# Table of effective electron mass and band gap for crystals that contain gallium

This entry covers 6 crystals that contain gallium. Their effective electron mass and band gap were calculated with rev-vdW-DF2, using CP2K. The crystal structures had been relaxed with r2SCAN before these calculations. The mean atomic mass is not a calculated result. It follows from the formula.

| crystal | structure | electron mass (mₑ) | mean atomic mass (u) | band gap (eV) |
|---|---|---|---|---|
| AlGa4BN6 | P3m1 | 0.261 | 33.4 | 2.41 |
| Sc2GaN3 | P-3m1 | 0.402 | 33.6 | 0.78 |
| Sc2GaInN4 | Pmm2 | 0.486 | 41.3 | 1.50 |
| Ga4Cl7 | R-3m | 0.736 | 47.9 | 2.89 |
| GaInS3 | C2/m | 0.115 | 56.1 | 0.55 |
| Ga7As6P | R3m | 0.029 | 69.2 | 0.44 |

In this table, the effective electron mass tends to be larger where the band gap is larger. AlGa4BN6 has a larger band gap than Sc2GaN3, at 2.41 eV against 0.78 eV. Yet its effective electron mass is smaller, at 0.261 mₑ against 0.402 mₑ.